On the minimum direct gaps of crystals of space group P1

Using ABINIT with PBEsol, the minimum direct gaps were computed for 9 crystals of space group P1. The table below summarises the results. The column of mean atomic mass followed from the formula alone and was not part of the calculated results.

```
crystal	minimum direct gap (eV)	mean atomic mass (u)
Te4Se5	0.2	101
YSc2AlN4	0.5	33
YSc2GaN4	0.7	38
YSc2InN4	0.7	44
GeSnSeS3	1.7	61
Al5Ga3N8	3.3	29
Al3InB2N6	3.4	25
Al3GaB2N6	4.4	21
SiO2	5.8	20
```

A smaller minimum direct gap was usually found in the crystals whose mean atomic mass was higher. Compared with YSc2AlN4, GeSnSeS3 had a higher mean atomic mass, 61 u against 33 u, and yet a larger minimum direct gap, 1.7 eV against 0.5 eV, contrary to the tendency.